I calculated the volumes per atom of 11 crystals with the rock-salt structure with PBEsol+D3(BJ), using GPAW, and the values are collected below. I list the mean atomic mass for reference. It comes from the formula, not from the calculations.

| crystal | volume per atom (Å³) | mean atomic mass (u) |
|---|---|---|
| NaCl | 20.78 | 29.22 |
| MgO | 9.15 | 20.15 |
| ZrS | 16.62 | 61.64 |
| BaS | 30.94 | 84.70 |
| InTe | 27.83 | 121.21 |
| KBr | 33.02 | 59.50 |
| ZrN | 11.45 | 52.62 |
| KCl | 28.71 | 37.27 |
| CaO | 13.25 | 28.04 |
| LiCl | 15.28 | 21.20 |
| LiF | 7.60 | 12.97 |

Crystals with a higher mean atomic mass mostly have a larger volume per atom as well. This does not hold for ZrS and KCl. With 61.64 u against 37.27 u, ZrS has the higher mean atomic mass, yet its volume per atom is smaller: 16.62 Å³ against 28.71 Å³. InTe and KBr are a further exception: InTe has the higher mean atomic mass (121.21 u against 59.50 u), yet its volume per atom is smaller than that of KBr (27.83 Å³ against 33.02 Å³). The series LiCl 15.28 Å³, NaCl 20.78 Å³, KCl 28.71 Å³ changes a single element down its group, and the volume per atom rises step by step.